Calculated mean nearest-neighbour distance and surface energy of films that contain indium

Calculated with PET-OMAD-S in UPET 0.3.1, the mean nearest-neighbour distance and surface energy of 18 films that contain indium are set out below.

| crystal | crystal structure | film | mean nearest-neighbour distance (Å) | surface energy (J/m²) |
|---|---|---|---|---|
| Ga3InAs2P2(010) | Cm | 10.0 Å | 2.39 | 0.698 |
| Al2In3As5(100) | Imm2 | 8.4 Å | 2.52 | 0.596 |
| InAuSe2(11-20) | R3m | 4.3 Å | 2.50 | 0.094 |
| InAs(10-10) | wurtzite | 14.9 Å | 2.61 | 0.466 |
| Al3InN4(11-20) | P3m1 | 6.4 Å | 1.86 | 1.788 |
| In3Sb2P(11-20) | P3m1 | 8.9 Å | 2.68 | 0.412 |
| Sc2InN3(10-10) | P-3m1 | 8.4 Å | 2.09 | 2.900 |
| In3Sb2As(11-20) | P3m1 | 4.5 Å | 2.70 | 0.381 |
| InP(110) | zinc blende | 18.7 Å | 2.53 | 0.693 |
| Al2GaIn2P5(010) | Cm | 4.0 Å | 2.34 | 0.698 |
| GaInAs2(11-20) | R3m | 8.4 Å | 2.51 | 0.526 |
| InN(10-10) | wurtzite | 6.1 Å | 2.07 | 1.250 |
| InAgS2(110) | I-42d | 4.1 Å | 2.42 | 0.344 |
| Ga2In2AsP3(11-20) | R3m | 10.2 Å | 2.41 | 0.626 |
| KInS2(110) | I-42d | 7.6 Å | 2.56 | 0.373 |
| AlGa2In2As5(11-20) | R3m | 8.4 Å | 2.50 | 0.562 |
| Sc3In2N5(010) | Immm | 9.2 Å | 2.22 | 1.048 |
| Sc3InN4(11-20) | R-3m | 6.5 Å | 2.08 | 2.338 |

Of the crystals listed, In3Sb2As(11-20) has the largest mean nearest-neighbour distance (2.70 Å) and Al3InN4(11-20) the smallest mean nearest-neighbour distance (1.86 Å). The mean nearest-neighbour distances and surface energies broadly run in opposite directions: crystals with a larger mean nearest-neighbour distance mostly show a lower surface energy. One departure from the tendency involves InAs(10-10) and InAuSe2(11-20). Although InAs(10-10) has the larger mean nearest-neighbour distance of the two, at 2.61 Å against 2.50 Å, its surface energy of 0.466 J/m² is higher than the 0.094 J/m² of InAuSe2(11-20). With mean nearest-neighbour distances of 2.09 Å and 2.07 Å, Sc2InN3(10-10) and InN(10-10) are hardly distinguishable by mean nearest-neighbour distance, yet the surface energy is 2.900 J/m² for the one and 1.250 J/m² for the other.